Using VASP 6.6.1 with PBEsol, we computed the band gap and shear modulus of 18 crystals of space group Amm2. The results are listed in the table.

```
crystal	band gap (eV)	shear modulus (GPa)
MgTa2O6	3.6	17
ZnSiO3	2.8	43
VIn2PO8	2.8	46
Mg4AsBrCl4	2.3	10
Mg2Cd2SeS3	1.6	17
Al2Ga2AsP3	1.2	47
CaZn3O4	1.2	25
Al4As3P	1.2	41
MgZnCd2Se4	1.0	17
Ga4As3P	0.7	46
Al2GaInAs3P	0.5	37
K2TaBiO6	0.0	79
TaNbB2	0.0	221
GaB3Sb4	0.0	58
B4BiP3	0.0	113
NiPt5Si3	0.0	47
Nb3CN2	0.0	162
In4As3P	0.0	27
```

Crystals with a larger band gap tended to have a lower shear modulus. VIn2PO8 and MgZnCd2Se4 went against this. With 2.8 eV, VIn2PO8 had a larger band gap than MgZnCd2Se4, which had 1.0 eV. Even so, the shear modulus of VIn2PO8, 46 GPa, was higher than that of MgZnCd2Se4, 17 GPa.